We calculate the maximum gap near the Fermi level and change in volume per atom of 14 point defects in crystals that contain bismuth with PBEsol, using VASP 6.6.1, and collect the values in the table below.

```
crystal,crystal structure,defect,max. gap near the Fermi level (eV),change in volume (%)
Si3Bi2O9,P6_3/m,"Se-doped, cell of 28 atoms",2.841,8.179
Li7BiO6,R3,"Cl-doped, cell of 28 atoms",1.978,7.818
Bi2SO2,I4/mmm,"Cl-doped, cell of 25 atoms",0.869,6.729
ScBiO3,R3c,"La-doped, cell of 30 atoms",2.699,4.503
Sc2BiClO4,P4/mmm,25% P,1.171,2.572
NaBiSeS,R3m,"Sr-doped, cell of 28 atoms",1.196,2.405
NaSn2BiO6,R3,"Sb-doped, cell of 30 atoms",1.407,1.602
NaTi2BiO6,R3,25% Nb,2.448,1.169
NbBiO4,Pnna,"Pb-doped, cell of 48 atoms",2.680,0.014
BaMg2Bi2,P-3m1,"Sn-doped, cell of 30 atoms",0.547,-0.313
AuBiO3,Ama2,16.7% N,0.515,-0.593
KBiF6,P4_2/mcm,"Sn-doped, cell of 32 atoms",2.914,-0.662
KBi2SbO6,R3,"As-doped, cell of 40 atoms",2.555,-1.550
BiVO4,I4_1/a,"Mg-doped, cell of 24 atoms",1.952,-5.368
```

AuBiO3 with 16.7% N marks the lower end of the maximum gap near the Fermi level values with 0.515 eV, and Sn-doped KBiF6 the upper end with 2.914 eV. Sorting by maximum gap near the Fermi level leaves the change in volume per atom without a recognizable pattern. For Cl-doped Li7BiO6 and Mg-doped BiVO4, the change in volume per atom differs clearly (7.818 % and -5.368 %), although the maximum gap near the Fermi level is nearly the same (1.978 eV and 1.952 eV).